We now look at 9 crystals that contain sulfur. Their mean nearest-neighbour distance and elastic constant C13, as given below, come from PET-OMAD-S calculations carried out in UPET. The mean atomic mass is simply worked out from the formula, so it is not a result of the calculations.

```json
[
  {"crystal": "WS3", "structure": "P4/nmm", "mean nearest-neighbour distance (Å)": 2.211, "C13 (GPa)": 8.54, "mean atomic mass (u)": 70},
  {"crystal": "TaNbCu6S8", "structure": "P-42m", "mean nearest-neighbour distance (Å)": 2.316, "C13 (GPa)": 16.13, "mean atomic mass (u)": 57},
  {"crystal": "CsInS2", "structure": "I-42d", "mean nearest-neighbour distance (Å)": 2.707, "C13 (GPa)": 17.02, "mean atomic mass (u)": 78},
  {"crystal": "LiGaS2", "structure": "P-3m1", "mean nearest-neighbour distance (Å)": 2.494, "C13 (GPa)": 19.64, "mean atomic mass (u)": 35},
  {"crystal": "Ba3Lu2S6", "structure": "I4/mmm", "mean nearest-neighbour distance (Å)": 2.670, "C13 (GPa)": 30.06, "mean atomic mass (u)": 87},
  {"crystal": "Mg3Zn3Se5S", "structure": "P3m1", "mean nearest-neighbour distance (Å)": 2.458, "C13 (GPa)": 35.49, "mean atomic mass (u)": 58},
  {"crystal": "Zn6Te4SeS", "structure": "P-4m2", "mean nearest-neighbour distance (Å)": 2.523, "C13 (GPa)": 42.60, "mean atomic mass (u)": 84},
  {"crystal": "Zn2PbSe2S", "structure": "P-3m1", "mean nearest-neighbour distance (Å)": 2.677, "C13 (GPa)": 51.32, "mean atomic mass (u)": 88},
  {"crystal": "CdPbS2", "structure": "R-3m", "mean nearest-neighbour distance (Å)": 2.778, "C13 (GPa)": 52.77, "mean atomic mass (u)": 96}
]
```

There is a general tendency for the elastic constant C13 to be higher in crystals whose mean atomic mass is higher. An exception appears with WS3 and LiGaS2. The elastic constant C13 of WS3 is lower (8.54 GPa, against 19.64 GPa for LiGaS2), even though WS3 has the higher mean atomic mass (70 u, against 35 u). Likewise, CsInS2 and Mg3Zn3Se5S do not follow the tendency. With 78 u, the mean atomic mass of CsInS2 is higher than the 58 u of Mg3Zn3Se5S, but its elastic constant C13 of 17.02 GPa is lower than the 35.49 GPa found for Mg3Zn3Se5S.

It is worth remembering that not all crystals considered here are known to be makeable. Calculations of this kind cannot settle that, and some exist only on paper.